**Crystals that contain arsenic compared by Young's modulus, Debye temperature, band gap and formation energy**

This table covers 15 crystals that contain arsenic. Its columns give the Young's modulus, Debye temperature, band gap and formation energy, computed with PBEsol using the unnamed code.

| crystal | Young's modulus (GPa) | elastic Debye temperature (K) | band gap (eV) | formation energy (eV/atom) |
|---|---|---|---|---|
| K4CdAsP (R3m) | 21.2 | 183.8 | 0.74 | −0.3657 |
| GaIn3BiAs3 (Amm2) | 54.7 | 200.8 | 0.00 | −0.0729 |
| In2SbAs (P-4m2) | 58.1 | 209.8 | 0.00 | 0.0229 |
| AlIn3SbAsP2 (Pmm2) | 76.2 | 273.2 | 0.29 | −0.1946 |
| Ga6Sb3As2P (P3m1) | 90.5 | 294.8 | 0.00 | −0.1850 |
| AlGa3Sb2As2 (Cm) | 88.3 | 294.8 | 0.16 | −0.2016 |
| Mg2GeSnAs2P2 (C2) | 66.6 | 295.7 | 1.04 | −0.2676 |
| Al2GaInSbAs3 (Cm) | 83.6 | 296.0 | 0.52 | −0.2413 |
| Al3InBAs5 (R3m) | 93.5 | 341.1 | 0.00 | −0.1356 |
| Al4CdAs4S (R3m) | 88.7 | 343.5 | 1.45 | −0.4924 |
| Al3SbAsP (Cm) | 94.5 | 370.8 | 0.79 | −0.3490 |
| Al2InAsP2 (Cm) | 99.4 | 378.2 | 1.41 | −0.4161 |
| Ni3PtAs8 (R-3) | 184.1 | 386.1 | 0.00 | −0.3451 |
| Ga5AsP3N (Imm2) | 135.9 | 421.8 | 0.46 | −0.2879 |
| Al5AsP4 (Imm2) | 113.3 | 492.8 | 1.30 | −0.5476 |

In the table, Ni3PtAs8 has the highest Young's modulus. That value is 184.1 GPa. At the other end sits K4CdAsP, with 21.2 GPa. Put the Debye temperature next to the Young's modulus. Where the Debye temperature is higher, the Young's modulus is mostly higher as well. Not every pair follows this. For Al2GaInSbAs3, the Debye temperature is 296.0 K, above the 294.8 K of Ga6Sb3As2P. But the Young's modulus of Al2GaInSbAs3 is 83.6 GPa, which is lower than the 90.5 GPa of Ga6Sb3As2P.